## Calculated ionisation energy, band gap and surface energy of films that contain sodium

Below are 17 films that contain sodium with their ionisation energy, band gap and surface energy. I computed every value in Quantum ESPRESSO at the PBEsol level.

```
crystal,crystal structure,film,ionisation energy (eV),band gap (eV),surface energy (J/m²)
NaLaS2(110),I4_1/amd,8.1 Å,4.7,2.4,0.798
NaPF6(001),Fm-3m,11.7 Å,9.4,7.2,0.096
NaS(10-10),P-62m,4.4 Å,3.4,1.0,0.433
RbNaF2(110),P4/mmm,10.6 Å,5.6,4.6,0.034
Na2CdSnS4(001),I-42m,16.4 Å,6.2,0.6,0.767
K3Na2Cl5(010),Immm,6.1 Å,6.3,5.0,0.123
NaLaTe2(10-10),R-3m,5.3 Å,4.5,0.5,0.518
NaH(001),rock salt,21.6 Å,4.2,3.2,0.233
NaSbO3(11-20),R-3,10.7 Å,7.0,2.1,1.060
NaBiS2(11-20),R-3m,6.0 Å,4.5,0.5,0.702
NaSi2N3(110),Cmc2_1,4.8 Å,4.3,2.8,1.429
NaLiH4N2(010),Fdd2,8.4 Å,4.0,2.3,0.213
BaNaP(10-10),P-62m,20.4 Å,2.3,0.6,0.626
Na2HCl(11-20),R-3m,3.7 Å,4.8,3.5,0.276
NaHO(010),P2_1/m,8.4 Å,4.2,2.7,0.417
Na4H3F(110),P4/mmm,11.8 Å,4.3,3.4,0.237
Na2SO4(010),Fddd,12.2 Å,6.4,4.4,0.421
```

I see a tendency for crystals with a larger band gap to have a lower surface energy, with some exceptions. Compare NaSi2N3(110) with NaLaTe2(10-10). With 2.8 eV against 0.5 eV, NaSi2N3(110) has a larger band gap, yet its surface energy of 1.429 J/m² is higher than the 0.518 J/m² of NaLaTe2(10-10). Averaged over the 3 crystals that contain fluorine, the band gap is 5.1 eV. For the rest it is 2.3 eV.